Fermi velocity and lattice parameter a of crystals with the fluorite structure

For 7 crystals with the fluorite structure, we compute the Fermi velocity and lattice parameter a with WC, using GPAW, and collect the results in the table below.

```
crystal,mean Fermi velocity (×10⁵ m/s),a (Å)
ScH2,5.618,4.7224
LuH2,7.218,4.9567
CoSi2,7.472,5.3323
LaH2,5.112,5.5959
CrSi2,3.869,5.6104
ZrS2,3.407,6.1901
ZrSe2,3.577,6.5110
```

As a rule, the table shows a smaller lattice parameter a for crystals whose Fermi velocity is higher. The trend breaks for CoSi2 and ScH2. Although the Fermi velocity of CoSi2 is higher (7.472 ×10⁵ m/s, compared with 5.618 ×10⁵ m/s for ScH2), the lattice parameter a of CoSi2 is larger (5.3323 Å, compared with 4.7224 Å).